Below are 6 crystals of space group F-43m. For each one the table gives the Debye temperature and volume per atom, as calculated with PBE in Quantum ESPRESSO 7.5.

```
crystal     elastic Debye temperature (K)  volume per atom (Å³)
CsKGaAgF6                             186                17.227
BaSrZrTiO6                            558                13.643
BaSrLiReO6                            372                13.106
Zn4SiSnO8                             392                11.074
Be5Au                                 638                 9.491
Be5Pt                                 732                 8.872
```

Of all entries, CsKGaAgF6 has the largest volume per atom at 17.227 Å³, and Be5Pt has the smallest volume per atom at 8.872 Å³. Crystals with a higher Debye temperature tend to have a smaller volume per atom, though there are exceptions. Exceptions exist. Take BaSrZrTiO6: its Debye temperature, 558 K, is higher than that of BaSrLiReO6, 372 K. Yet its volume per atom, 13.643 Å³, is larger than that of BaSrLiReO6, 13.106 Å³. With PBE, expect volumes a bit above the measured values and densities a bit below.